# Calculated bulk modulus, maximum zone-centre phonon frequency without LO shift and density of crystals that contain silicon

For 9 crystals that contain silicon, we calculated the bulk modulus, maximum zone-centre phonon frequency without LO shift and density with PET-MAD-S 1.6, using UPET 0.3.1, and collect the results in the following table.

```
crystal     structure  bulk modulus (GPa)  max. phonon at Γ, no LO shift (cm⁻¹)  density (g/cm³)
ZnSiSbAs   I2_12_12_1                59.7                                   359             4.93
TlSiP             R3m                64.2                                   462             5.89
Si4GeC             Cm               109.0                                   724             3.27
Si5Ge            P3m1                84.6                                   502             2.87
Si5C7              C2               235.6                                   996             3.22
ZrVSi2         P2_1/m               150.5                                   449             5.37
Mg2SiSnN4         I-4               150.5                                   785             4.27
Si5Sn            Amm2                76.8                                   502             3.21
HfSi4C5            Cm               200.8                                   884             5.15
```

Looking down the table, one sees that the bulk modulus mostly follows the maximum zone-centre phonon frequency without LO shift: crystals with a higher maximum zone-centre phonon frequency without LO shift usually have a higher bulk modulus. A comparison of Si5Ge with ZrVSi2 runs against this tendency: Si5Ge has a higher maximum zone-centre phonon frequency without LO shift (502 cm⁻¹ against 449 cm⁻¹), and yet its bulk modulus, 84.6 GPa, is lower than the 150.5 GPa of ZrVSi2. The mean maximum zone-centre phonon frequency without LO shift is 868 cm⁻¹ for the 3 crystals that contain carbon and 510 cm⁻¹ for all other entries.